### On the effective hole mass, effective electron mass and volume per atom of crystals that contain arsenic

The table lists the effective hole mass, effective electron mass and volume per atom of 19 crystals that contain arsenic, calculated with WC in GPAW.

```
crystal          structure  hole mass (mₑ)  electron mass (mₑ)  volume per atom (Å³)
KSnAs               P6_3mc           0.312               0.099                 30.87
Al3Sb2As             I-4m2           0.183               0.131                 26.95
Al2SbAs              P-4m2           0.187               0.130                 25.90
Al2Ga2SbAs2P          Aem2           0.161               0.143                 23.66
Ga2In2AsP3            Amm2           0.116               0.052                 23.49
AlGaIn2AsP3           Amm2           0.164               0.087                 23.43
AlGa4As5               I-4           0.098               0.040                 23.01
GaAlAs2                R3m           0.168               0.057                 22.99
AlAs           zinc blende           0.230               0.308                 22.94
Al4As3P               Amm2           0.254               0.300                 22.29
Ga3As2P               P3m1           0.103               0.046                 22.19
Al3As2P               P3m1           0.267               0.315                 22.09
SrAsH                  R3m           0.233               0.349                 21.43
Al3AsP2               P3m1           0.306               0.317                 21.27
BeCdSi2As4             I-4           0.190               0.241                 21.23
Al4AsP3               Amm2           0.303               0.299                 21.08
Mg3AsP                P3m1           0.234               0.325                 20.18
ScPdAs        half-Heusler           0.209               0.582                 18.59
ZrCoAs        half-Heusler           1.193               2.338                 16.07
```

Crystals with a larger effective electron mass mostly had a larger effective hole mass as well. A counterexample was ScPdAs compared with KSnAs. Its effective electron mass of 0.582 mₑ exceeded the 0.099 mₑ of KSnAs, but its effective hole mass of 0.209 mₑ was smaller than the 0.312 mₑ of KSnAs. For effective electron mass, the extremes were ZrCoAs at 2.338 mₑ and AlGa4As5 at 0.040 mₑ. The calculations gave no answer on whether each of these crystals can be made. Some have been described only on paper.